The band gaps of 8 crystals that contain silicon were computed with Quantum ESPRESSO 7.5, using revPBE, and are shown in the following table. The calculations used structures that had first been relaxed with PBEsol. The mean atomic mass is given by the formula of each crystal and was not computed.

| crystal | band gap (eV) | mean atomic mass (u) |
|---|---|---|
| SiO2 (P3_221) | 6.059 | 20.03 |
| Si3GeO8 (C2) | 5.020 | 23.74 |
| Si3SnO8 (P3m1) | 3.341 | 27.58 |
| Co3NiSi8 (Pm-3m) | 0.000 | 38.35 |
| SiGeSn2O8 (Cmm2) | 1.577 | 38.84 |
| SiGe2C2 (R3m) | 0.000 | 39.47 |
| Si7Ge2Pb (R3m) | 0.000 | 54.91 |
| SiGeSn2Te8 (P-42m) | 0.000 | 113.24 |

If we separate the 4 crystals that contain oxygen from the rest, their mean band gap is 3.999 eV, against 0.000 eV for the rest. As a rule, the band gap is smaller where the mean atomic mass is higher, though the rule is not strict. The tendency does not hold for SiGeSn2O8 and Co3NiSi8. With 38.84 u against 38.35 u, SiGeSn2O8 has the higher mean atomic mass, but with 1.577 eV against 0.000 eV, its band gap is larger.